For 6 point defects in crystals that contain magnesium, the maximum atomic spin moment and maximum gap near the Fermi level were computed with PBE in SIESTA. The table shows them. Structure relaxation was done earlier, with PBEsol.

| crystal | crystal structure | defect | max. spin moment of an atom (μB) | max. gap near the Fermi level (eV) |
|---|---|---|---|---|
| MgSe | zinc blende | Fe-doped, cell of 54 atoms | 3.48 | 1.37 |
| MgZnO2 | P3m1 | Cu-doped, cell of 32 atoms | 0.56 | 1.02 |
| Mg2TiGeO6 | R3 | Au-doped, cell of 40 atoms | 0.46 | 1.15 |
| MgSiO3 | C2/m | 16.7% Al | 0.44 | 4.46 |
| MgTiO3 | C2/m | P-doped, cell of 30 atoms | 0.35 | 1.53 |
| MgSnO3 | R-3 | Mg-on-Sn antisite, cell of 40 atoms | 0.24 | 2.63 |

On the whole, the maximum atomic spin moment is smaller where the maximum gap near the Fermi level is larger. Fe-doped MgSe and Cu-doped MgZnO2 go against this. The maximum gap near the Fermi level of Fe-doped MgSe is larger (1.37 eV against 1.02 eV), but its maximum atomic spin moment is larger (3.48 μB against 0.56 μB).